Consider 6 crystals that contain nitrogen. For each of them, density of states near the Fermi level, density and volume per atom were calculated with r2SCAN+D3(BJ), using the unnamed code, and the results are collected in the table.

```
crystal    structure  DOS within 0.2 eV of the Fermi level (states/eV per atom)  density (g/cm³)  volume per atom (Å³)
WMoN2          P-3m1                                                       0.42            12.89                 9.912
TiNb2N3         Immm                                                       0.41             7.48                10.203
Nb5CN4          R-3m                                                       0.40             8.23                10.747
W2N3        P6_3/mmc                                                       0.35            12.24                11.117
Hf2TiNbN2       Amm2                                                       0.40            10.41                13.981
AlGa2As2N       P3m1                                                       0.05             5.04                18.139
```

Of all entries, WMoN2 shows the highest density of states near the Fermi level (0.42 states/eV per atom), while AlGa2As2N shows the lowest (0.05 states/eV per atom). Next, set volume per atom against density of states near the Fermi level. On the whole, the crystals with a larger volume per atom are those with a lower density of states near the Fermi level. Compare Hf2TiNbN2 with W2N3. With 13.981 Å³ against 11.117 Å³, Hf2TiNbN2 has the larger volume per atom, and still its density of states near the Fermi level is higher: 0.40 states/eV per atom against 0.35 states/eV per atom.